This table records the formation energy, volume per atom and density calculated for 13 crystals that contain oxygen. MACE 0.3.16 was used with MACE-MPA-0+D3(BJ) throughout. The column of mean atomic mass was derived from the formulas alone.

| crystal | formation energy (eV/atom) | volume per atom (Å³) | mean atomic mass (u) | density (g/cm³) |
|---|---|---|---|---|
| Mg5CdO6 (C2/m) | -2.63 | 10.0 | 27 | 4.551 |
| PbZrO3 (Pnma) | -2.65 | 14.3 | 69 | 8.019 |
| CdSiO3 (R32) | -2.03 | 10.3 | 38 | 6.086 |
| ZrSiO4 (I4_1md) | -3.04 | 10.5 | 31 | 4.832 |
| Zr2HfTiO8 (I-4) | -3.53 | 11.2 | 45 | 6.646 |
| CaTiAl2O6 (R32) | -3.10 | 9.7 | 24 | 4.089 |
| Sr3Hf2SnO9 (Cmmm) | -3.24 | 13.8 | 59 | 7.073 |
| ScNbO4 (Cmmm) | -3.17 | 12.1 | 34 | 4.622 |
| Sb2O3 (Pccn) | -1.54 | 16.9 | 58 | 5.743 |
| BaAl2B2O7 (R32) | -3.01 | 15.1 | 27 | 2.984 |
| GdAgSeO (I4_1md) | -1.59 | 19.2 | 90 | 7.803 |
| Si3GeO8 (C2) | -2.69 | 14.3 | 24 | 2.766 |
| Sc2AlBiO6 (P-6m2) | -2.77 | 13.0 | 42 | 5.398 |

The density ranged from 2.766 g/cm³ for Si3GeO8 to 8.019 g/cm³ for PbZrO3. Crystals with a higher density mostly had a higher mean atomic mass as well.

One counterexample was PbZrO3, whose density of 8.019 g/cm³ was higher than that of GdAgSeO, at 7.803 g/cm³. Its mean atomic mass, 69 u, was nevertheless lower than the 90 u found for GdAgSeO. The 3 crystals that contain aluminium had a mean density of 4.157 g/cm³, the others one of 5.814 g/cm³.